What follows is a table of 10 crystals that contain niobium. The mean nearest-neighbour distance and density in it were calculated at the SevenNet-l3i5 level with SevenNet 0.13.0. The mean atomic mass is listed for reference. It is fixed by the composition, not computed.

| crystal | mean nearest-neighbour distance (Å) | density (g/cm³) | mean atomic mass (u) |
|---|---|---|---|
| ZrNbGe2O6 (Amm2) | 1.948 | 4.905 | 42.5 |
| SrLi2TaNbO7 (I4mm) | 2.050 | 5.465 | 40.6 |
| ZrNbF6 (Fm-3m) | 2.086 | 3.246 | 37.3 |
| Ta2NbN3 (P-62m) | 2.093 | 11.748 | 82.8 |
| Sr3NbGaO7 (I4mm) | 2.110 | 5.247 | 44.8 |
| Ba3SrNb2O9 (P6_3/mmc) | 2.188 | 5.309 | 55.3 |
| Nb2CN (R-3m) | 2.210 | 7.831 | 53.0 |
| TaNbP2 (Imm2) | 2.534 | 8.685 | 84.0 |
| NbCoNiIr (Pmmm) | 2.622 | 12.523 | 100.7 |
| NbAlRu2 (Heusler) | 2.688 | 8.941 | 80.5 |

The highest density in the table belongs to NbCoNiIr (12.523 g/cm³). The lowest belongs to ZrNbF6 (3.246 g/cm³). As a rough rule, crystals with a higher density here also tend to have a higher mean atomic mass, though not in every case.

For SrLi2TaNbO7 and Sr3NbGaO7, the density is 5.465 g/cm³ and 5.247 g/cm³, and the mean atomic mass is 40.6 u and 44.8 u. Here the crystal with the higher density has the lower mean atomic mass, against the tendency. The atoms of Sr3NbGaO7 are heavier than those of SrLi2TaNbO7, yet Sr3NbGaO7 is the less dense of the two. The reason is that they take up more room: 14.2 Å³ per atom against 12.3 Å³.